Calculations with PBEsol in VASP gave the band gap and lattice parameter a of the 19 crystals of space group F-43m that contain oxygen in this table. Calculations of this kind do not show whether all of these crystals can be made, and some exist only on paper.

| crystal | band gap (eV) | a (Å) |
|---|---|---|
| MnIn4FeO8 | 0.00 | 8.99 |
| AlFe4GeO8 | 0.00 | 8.30 |
| Co5O8 | 0.00 | 7.93 |
| BaSrNiBiO6 | 0.00 | 8.08 |
| KEuHfCrO6 | 0.00 | 7.81 |
| AlGaFe4O8 | 0.00 | 8.31 |
| Zn4TeO7 | 0.00 | 8.58 |
| SrFePbBiO6 | 0.00 | 8.13 |
| Ga4CdSnO8 | 0.49 | 8.74 |
| MgZnCo4O8 | 0.63 | 8.06 |
| SrNiWPbO6 | 0.92 | 7.87 |
| CaTaBiO6 | 1.07 | 8.03 |
| KCaZrBiO6 | 1.61 | 8.26 |
| KNaTaNbO6 | 1.83 | 7.93 |
| SrHfTiSnO6 | 2.30 | 7.99 |
| KLaHfPbO6 | 2.70 | 8.29 |
| BaZrSnPbO6 | 3.07 | 8.26 |
| CaLiNbSnO6 | 3.49 | 7.95 |
| BaCaHfSnO6 | 3.82 | 8.19 |

Across this table, band gap and lattice parameter a vary without a clear connection.